**Crystals that contain tantalum and their calculated formation energy, Debye temperature and shear modulus**

Calculations with PET-OMAD-S in UPET give the formation energy, Debye temperature and shear modulus listed below for 16 crystals that contain tantalum.

```
crystal      structure  formation energy (eV/atom)  elastic Debye temperature (K)  shear modulus (GPa)
TaMoC2            Imm2                       −0.30                            586                  178
TaNb4VN6          Amm2                       −1.30                            659                  174
Ta4NbWC2N4        Imm2                       −0.91                            534                  173
Ta6VC7            Immm                       −0.65                            519                  161
ZrTa2C3         I4/mmm                       −0.80                            535                  157
TaNb3C4          Pm-3m                       −0.64                            566                  138
Ta3VW2C6           P-6                       −0.04                            487                  137
HfTaSi            Ima2                       −0.70                            351                   94
TiTa2Al9          C2/m                       −0.35                            507                   86
Ta12Si2GeSn       Fm-3                       −0.23                            306                   83
HfTaC2             R3m                       −0.19                            322                   60
TaWGe             P3m1                        0.26                            265                   59
TiTaGe2           R-3m                       −0.31                            330                   59
TiTa2WSi4         Pmm2                       −0.35                            320                   54
TiTa2MoSi4        Pmm2                       −0.40                            341                   54
TaNbBi2             Cm                        0.36                            216                   43
```

The highest formation energy in the table belongs to TaNbBi2, at 0.36 eV/atom, and the lowest to TaNb4VN6, at −1.30 eV/atom. In most cases, the crystals with a higher Debye temperature are those with a lower formation energy.

The tendency does not hold for every pair. For TaMoC2, the Debye temperature is higher than for HfTaSi (586 K and 351 K), but the formation energy is higher (−0.30 eV/atom and −0.70 eV/atom). A further exception is Ta3VW2C6. Its Debye temperature of 487 K is higher than the 320 K of TiTa2WSi4, yet its formation energy, −0.04 eV/atom, is higher than that of TiTa2WSi4 (−0.35 eV/atom). Averaged over the 3 crystals that contain germanium, the formation energy is −0.09 eV/atom. For the remaining crystals the mean is −0.48 eV/atom.